Computed density of states near the Fermi level and Fermi velocity: crystals of space group Pmmm

This table holds calculated density of states near the Fermi level and Fermi velocity of 11 crystals of space group Pmmm. Method: PBE, program: CP2K. The structures used here are PBEsol relaxations. Mean atomic masses come from the formulas, not from the calculations.

\begin{tabular}{lrrr}
\hline
crystal & mean atomic mass (u) & DOS within 0.2 eV of the Fermi level (states/eV per atom) & mean Fermi velocity (×10⁵ m/s) \\
\hline
Cu3Pd & 74.26 & 0.301 & 8.0 \\
In2CuAg & 100.26 & 0.307 & 10.4 \\
ZrHfSi2 & 81.47 & 0.435 & 4.5 \\
AgSbS2 & 73.44 & 0.522 & 5.4 \\
ZrWSi2 & 82.81 & 0.547 & 5.5 \\
NbCoNiIr & 100.69 & 0.547 & 3.2 \\
Ti2SiGe & 49.11 & 0.577 & 3.9 \\
Fe2NiPt & 91.37 & 0.593 & 4.4 \\
Nb2GaRh & 89.61 & 0.594 & 4.8 \\
NiRu3 & 90.48 & 1.202 & 3.8 \\
CuAgRu2 & 93.39 & 1.252 & 3.3 \\
\hline
\end{tabular}

The highest Fermi velocity belongs to In2CuAg (10.4 ×10⁵ m/s), the lowest to NbCoNiIr (3.2 ×10⁵ m/s). Crystals with a higher density of states near the Fermi level mostly have a lower Fermi velocity. Nb2GaRh does not fit this trend. Its density of states near the Fermi level is higher than that of NbCoNiIr (0.594 states/eV per atom against 0.547 states/eV per atom), yet its Fermi velocity is higher (4.8 ×10⁵ m/s against 3.2 ×10⁵ m/s).